Listed below are 18 crystals that contain oxygen with their Fermi velocities. The values were calculated in GPAW 26.7.0 at the PBE level. Unlike the other columns, the mean atomic mass followed directly from the chemical formula.

```json
[
  {"crystal": "TiHClO (Pmm2)", "mean atomic mass (u)": 25.08, "mean Fermi velocity (×10⁵ m/s)": 2.439},
  {"crystal": "MgFeO2 (P4/mmm)", "mean atomic mass (u)": 28.04, "mean Fermi velocity (×10⁵ m/s)": 3.900},
  {"crystal": "AlCuO2 (P4mm)", "mean atomic mass (u)": 30.63, "mean Fermi velocity (×10⁵ m/s)": 1.684},
  {"crystal": "V2CO (P-6m2)", "mean atomic mass (u)": 32.47, "mean Fermi velocity (×10⁵ m/s)": 2.135},
  {"crystal": "MgCuSO (Pmmm)", "mean atomic mass (u)": 33.98, "mean Fermi velocity (×10⁵ m/s)": 4.898},
  {"crystal": "Na2SeO (P4/mmm)", "mean atomic mass (u)": 35.24, "mean Fermi velocity (×10⁵ m/s)": 4.117},
  {"crystal": "MnO (P4_2/mmc)", "mean atomic mass (u)": 35.47, "mean Fermi velocity (×10⁵ m/s)": 2.913},
  {"crystal": "MnO (rock salt)", "mean atomic mass (u)": 35.47, "mean Fermi velocity (×10⁵ m/s)": 3.638},
  {"crystal": "FeO (rock salt)", "mean atomic mass (u)": 35.92, "mean Fermi velocity (×10⁵ m/s)": 3.037},
  {"crystal": "NiO (rock salt)", "mean atomic mass (u)": 37.35, "mean Fermi velocity (×10⁵ m/s)": 2.850},
  {"crystal": "V2O (C222)", "mean atomic mass (u)": 39.29, "mean Fermi velocity (×10⁵ m/s)": 1.838},
  {"crystal": "ZnCuSO (Pmmm)", "mean atomic mass (u)": 44.25, "mean Fermi velocity (×10⁵ m/s)": 3.765},
  {"crystal": "CrPdO2 (R-3m)", "mean atomic mass (u)": 47.60, "mean Fermi velocity (×10⁵ m/s)": 2.962},
  {"crystal": "CsO2 (I4/mmm)", "mean atomic mass (u)": 54.97, "mean Fermi velocity (×10⁵ m/s)": 0.843},
  {"crystal": "SbBrO2 (P4/mmm)", "mean atomic mass (u)": 58.42, "mean Fermi velocity (×10⁵ m/s)": 2.331},
  {"crystal": "CuPbSO (Pmmm)", "mean atomic mass (u)": 79.70, "mean Fermi velocity (×10⁵ m/s)": 4.684},
  {"crystal": "HgPtO2 (R-3m)", "mean atomic mass (u)": 106.92, "mean Fermi velocity (×10⁵ m/s)": 3.585},
  {"crystal": "HgO (rock salt)", "mean atomic mass (u)": 108.29, "mean Fermi velocity (×10⁵ m/s)": 3.119}
]
```

The mean atomic mass and the Fermi velocity appeared unrelated across the table. Of the crystals in the table, MgCuSO had the highest Fermi velocity, at 4.898 ×10⁵ m/s, and CsO2 the lowest, at 0.843 ×10⁵ m/s. Some of these crystals exist only on paper, and calculations of this kind could not show whether all of them can be made.